# Crystals that contain oxygen compared by Young's modulus, maximum zone-centre phonon frequency without LO shift and bulk modulus

For 17 crystals that contain oxygen, the Young's modulus, maximum zone-centre phonon frequency without LO shift and bulk modulus were calculated with MACE-MPA-0+D3(BJ) using MACE, and the results are collected below.

| crystal | structure | Young's modulus (GPa) | max. phonon at Γ, no LO shift (cm⁻¹) | bulk modulus (GPa) |
|---|---|---|---|---|
| SnSiO4 | C222_1 | 27.39 | 978.9 | 9.37 |
| As4S3O3 | C2 | 24.88 | 675.6 | 21.82 |
| Mg2SO4 | P2/c | 63.48 | 1091.3 | 43.90 |
| AlNO4 | P3_121 | 115.70 | 986.1 | 87.44 |
| NaGeNO | Pca2_1 | 115.68 | 760.9 | 94.37 |
| Li2AlGaO4 | Pc | 136.77 | 770.7 | 95.68 |
| In2GeSnO7 | Cm | 109.16 | 855.7 | 98.65 |
| LaMg2TaO6 | C2/m | 122.01 | 778.9 | 127.23 |
| Mg2Zn3O5 | I-4m2 | 113.39 | 599.0 | 130.15 |
| Sr2SnPbO6 | Fm-3m | 174.17 | 771.5 | 135.05 |
| LaLuY2O6 | Pm | 125.93 | 567.0 | 136.23 |
| Ba2Ta2O7 | Fd-3m | 196.10 | 735.0 | 144.33 |
| Sr2HfPbO6 | Fm-3m | 196.97 | 793.6 | 146.69 |
| AlAgPt3O8 | R3m | 66.27 | 628.9 | 149.87 |
| TiO2 | I4_1/amd | 148.93 | 565.7 | 181.11 |
| Zr3GeO8 | Cmmm | 221.66 | 755.6 | 189.55 |
| ZrHf3O8 | R-3m | 282.39 | 661.4 | 254.23 |

- ZrHf3O8 has the highest Young's modulus in the table, at 282.39 GPa, and As4S3O3 the lowest, at 24.88 GPa.
- A higher bulk modulus tends to come with a higher Young's modulus in this table.
- AlAgPt3O8 and Li2AlGaO4 go against this: AlAgPt3O8 has a bulk modulus of 149.87 GPa and Li2AlGaO4 one of 95.68 GPa, but the Young's modulus is 66.27 GPa for AlAgPt3O8 and 136.77 GPa for Li2AlGaO4, so that of AlAgPt3O8 is lower.